The table below lists 9 films with (10-10) faces with their net spin moment per atom, surface energy and density of states near the Fermi level, all of them calculated with PBEsol in VASP.

| crystal | crystal structure | film | net moment per atom (μB) | surface energy (J/m²) | DOS within 0.2 eV of the Fermi level (states/eV per atom) |
|---|---|---|---|---|---|
| Ti2CrN3(10-10) | P-3m1 | 7.7 Å | 0.179 | 2.80 | 0.4 |
| CoCu(10-10) | NiAs type | 4.3 Å | 0.830 | 2.04 | 0.9 |
| MgCo2(10-10) | P6_3/mmc | 12.3 Å | 0.895 | 1.77 | 1.1 |
| FeSe(10-10) | NiAs type | 9.7 Å | 0.987 | 0.81 | 1.1 |
| CrFeSb2(10-10) | P-3m1 | 10.2 Å | 0.993 | 1.34 | 0.9 |
| MnPdGe(10-10) | P-62m | 4.1 Å | 1.332 | 1.55 | 0.6 |
| Co(10-10) | hcp | 10.6 Å | 1.639 | 2.68 | 0.9 |
| MnSb(10-10) | NiAs type | 3.4 Å | 1.726 | 0.96 | 0.4 |
| FeNi(10-10) | R-3m | 4.3 Å | 1.753 | 2.60 | 1.1 |

If you try to line up the net spin moments per atom against the surface energies, no clear pattern comes out for these crystals. For MnSb(10-10) and FeNi(10-10) the net spin moment per atom barely differs (1.726 μB, 1.753 μB), whereas the surface energy clearly does (0.96 J/m², 2.60 J/m²). FeNi(10-10) comes out with the largest net spin moment per atom in the table, 1.753 μB, while Ti2CrN3(10-10) has the smallest, 0.179 μB.